Calculated band gap and volume per atom for crystals that contain cadmium

This table records the calculated band gap and volume per atom for 10 crystals that contain cadmium. All calculations were done with PBE+D3(BJ) in VASP 6.6.1.

| crystal | structure | band gap (eV) | volume per atom (Å³) |
|---|---|---|---|
| Ga2CdGeO6 | P-3m1 | 0.00 | 12.00 |
| CaCdF4 | Pmmn | 4.23 | 13.58 |
| ZnCdO2 | R3m | 0.00 | 14.26 |
| CdO | zinc blende | 0.00 | 16.73 |
| CdCl2 | CdI2 type | 3.50 | 24.90 |
| MgCd3Se2S2 | Amm2 | 1.19 | 26.08 |
| CdHgSeS | P3m1 | 0.00 | 27.33 |
| MgCdAsCl | P3m1 | 0.00 | 27.78 |
| Cd2AsBr | R3m | 0.00 | 30.83 |
| Rb2CdI4 | I4/mmm | 1.57 | 45.00 |

Of the crystals in the table, Rb2CdI4 had the largest volume per atom, at 45.00 Å³, and Ga2CdGeO6 the smallest volume per atom, at 12.00 Å³. The band gap did not follow the volume per atom in any clear way across these crystals. We expected the PBE+D3(BJ) band gaps to fall short of measured values, as they usually do.